For 10 crystals that contain potassium we tabulate the formation energy and band gap. These are computed results, obtained with PBEsol using Quantum ESPRESSO 7.5.

```
crystal            formation energy (eV/atom)  band gap (eV)
KLaHfTiO6 (Pm)                         -3.265          2.349
KNaTaNbO6 (Pmmm)                       -2.654          1.854
KLaSi2O6 (Pmn2_1)                      -2.588          2.737
K2TiWO6 (P4/mmm)                       -2.443          0.000
KScSn2O6 (Amm2)                        -1.992          1.189
KYCd2Cl8 (Cm)                          -1.592          3.015
KFeCl3 (Pnma)                          -1.253          0.000
K2ZrWSe6 (P4/mmm)                      -0.703          0.000
K5Sr2As3 (I4/mmm)                      -0.579          0.263
KB3H3 (Fm-3m)                          -0.294          4.884
```

Across the table, the formation energy does not follow the band gap in any clear way.